Below are 17 crystals that contain sodium with their electronic permittivity, static permittivity, band gap and effective electron mass. All values were calculated with PBEsol using VASP.

```
crystal	electronic relative permittivity	static relative permittivity	band gap (eV)	electron mass (mₑ)
Na8Se3O (Pm-3m)	3.987	9.88	1.589	0.24
NaI (rock salt)	3.484	7.19	3.603	0.26
Na6BrClO2 (Fm-3m)	3.096	14.32	1.990	0.32
Na2HgS2 (I4/mmm)	4.072	7.09	1.544	0.35
NaTaO3 (P4/mbm)	5.326	318.88	2.257	0.41
NaCuH2Se2 (C2)	4.238	7.59	1.890	0.41
NaYbTe2 (R-3m)	7.748	15.52	1.062	0.41
Na4SiGeO6 (Cm)	2.586	5.82	3.335	0.45
Na2InH4ClO4 (P4/nmm)	2.611	8.96	3.349	0.46
NaLaTe2 (R-3m)	7.426	15.33	1.385	0.46
Na2ScH4ClO4 (P4/nmm)	2.575	7.37	4.473	0.49
Na2HCl (R-3m)	2.859	8.90	3.879	0.52
NaMgF3 (Cmcm)	1.977	6.35	6.725	0.53
Na2Be3S4 (P-6m2)	3.840	6.51	2.341	0.56
NaLaTi2O6 (P4/mmm)	6.323	561.92	1.934	0.60
KNa2N9 (C2/m)	2.335	4.88	4.096	1.22
NaNO2 (Imm2)	2.281	4.98	2.391	2.82
```

The highest static permittivity in the table belongs to NaLaTi2O6 (561.92), the lowest to KNa2N9 (4.88). Crystals with a higher static permittivity mostly have a higher electronic permittivity as well. Na2InH4ClO4 and Na2HgS2 do not fit. The static permittivity is higher for Na2InH4ClO4 (8.96 against 7.09), while the electronic permittivity of Na2InH4ClO4 is lower (2.611 against 4.072). Na6BrClO2 has a higher static permittivity than NaCuH2Se2 (14.32 against 7.59), yet a lower electronic permittivity (3.096 against 4.238). This pair is a further exception.